## Work function, surface energy, density of states near the Fermi level and mean nearest-neighbour distance across films with (100) faces

The table below lists work function, surface energy, density of states near the Fermi level and mean nearest-neighbour distance for 10 films with (100) faces, all calculated with PBEsol in GPAW.

```
crystal,crystal structure,film,work function (eV),surface energy (J/m²),DOS within 0.2 eV of the Fermi level (states/eV per atom),mean nearest-neighbour distance (Å)
GaSb(100),I-4m2,8.2 Å,4.57,0.512,0.387,2.8071
ScAu2(100),I4/mmm,5.3 Å,4.04,1.822,0.755,2.7925
VAl3(100),I4/mmm,7.5 Å,4.52,2.076,0.672,2.6433
Cu2AuSn(100),Ama2,8.7 Å,4.59,0.982,0.260,2.6230
W2Mo5(100),C2/m,9.4 Å,4.15,3.693,0.929,2.5639
Ti2SiGe(100),Pmn2_1,3.7 Å,4.34,1.932,0.943,2.5263
CuAu(100),Pmmn,5.6 Å,4.83,1.452,0.280,2.5234
Ti2NiIrSi2(100),Pmn2_1,5.6 Å,4.58,2.751,1.050,2.3761
Si3GeC2(100),I-4m2,8.2 Å,4.53,1.315,0.184,1.9568
CaCO(100),I4mm,7.2 Å,2.79,0.542,0.398,1.6397
```

The density of states near the Fermi level runs from 0.184 states/eV per atom for Si3GeC2(100) up to 1.050 states/eV per atom for Ti2NiIrSi2(100). On the whole, crystals with a higher density of states near the Fermi level also have a higher surface energy, though not every pair follows this. GaSb(100) and Si3GeC2(100) don't fit this. The density of states near the Fermi level of GaSb(100) is higher (0.387 states/eV per atom vs. 0.184 states/eV per atom), but its surface energy of 0.512 J/m² is lower than the 1.315 J/m² of Si3GeC2(100). Same story for CaCO(100) versus CuAu(100). The density of states near the Fermi level of CaCO(100) is higher, 0.398 states/eV per atom compared with 0.280 states/eV per atom, but its surface energy is lower, at 0.542 J/m² against 1.452 J/m² for CuAu(100). With density of states near the Fermi level values of 0.929 states/eV per atom and 0.943 states/eV per atom, W2Mo5(100) and Ti2SiGe(100) are almost level, yet their surface energies differ clearly (3.693 J/m² against 1.932 J/m²).